**Calculated band gap, mean nearest-neighbour distance, surface energy and ionisation energy for films that contain phosphorus**

The 16 films that contain phosphorus in the table come with their band gap, mean nearest-neighbour distance, surface energy and ionisation energy. These are PBE results from GPAW.

```
crystal          crystal structure    film  band gap (eV)  mean nearest-neighbour distance (Å)  surface energy (J/m²)  ionisation energy (eV)
ZnP2O6(001)                   C2/c   9.5 Å            2.4                                 1.59                   0.92                     7.3
AlPO4(001)                    P2_1  13.5 Å            4.5                                 1.58                   0.87                     7.8
Al3B2P5(100)                  Imm2   7.2 Å            0.9                                 2.11                   0.85                     5.5
AlP(10-10)                wurtzite  16.7 Å            1.8                                 2.36                   0.79                     5.7
Al2AsP(11-20)                  R3m   9.9 Å            0.9                                 2.39                   0.78                     5.5
NaSrP(10-10)                 P-62m  20.0 Å            0.6                                 2.97                   0.68                     2.7
BaAl2P2(11-20)            P6_3/mmc   7.9 Å            0.5                                 2.49                   0.63                     3.2
Al3BP4(010)                     Cm   9.3 Å            1.5                                 2.16                   0.62                     5.5
In3AsP2(010)                  Imm2  12.8 Å            0.7                                 2.58                   0.59                     5.0
InP(11-20)                wurtzite   6.3 Å            1.3                                 2.55                   0.57                     5.5
In2AsP(11-20)                 P3m1   6.4 Å            1.2                                 2.58                   0.48                     5.3
In3SbAsP(010)                   Cm   6.6 Å            0.5                                 2.64                   0.47                     4.9
Al2InP2N(11-20)               P3m1   5.6 Å            0.7                                 2.18                   0.45                     5.1
Li3PSe4(100)                 I-42m  14.9 Å            1.3                                 2.34                   0.34                     5.3
AlInSbP(11-20)                P3m1   8.5 Å            0.9                                 2.51                   0.23                     4.9
Na3PSe4(100)               P-42_1c  18.4 Å            1.3                                 2.52                   0.21                     5.4
```

The ionisation energy tends to follow the band gap. Higher values of one mostly come with higher values of the other. Compare Li3PSe4(100) (band gap 1.3 eV, ionisation energy 5.3 eV) with Al3B2P5(100) (band gap 0.9 eV, ionisation energy 5.5 eV). Here the crystal with the larger band gap has the lower ionisation energy. Another exception is AlInSbP(11-20) compared with Al2InP2N(11-20). The larger band gap belongs to AlInSbP(11-20), with 0.9 eV versus 0.7 eV for Al2InP2N(11-20). The ionisation energy of AlInSbP(11-20) is still lower, at 4.9 eV versus 5.1 eV for Al2InP2N(11-20).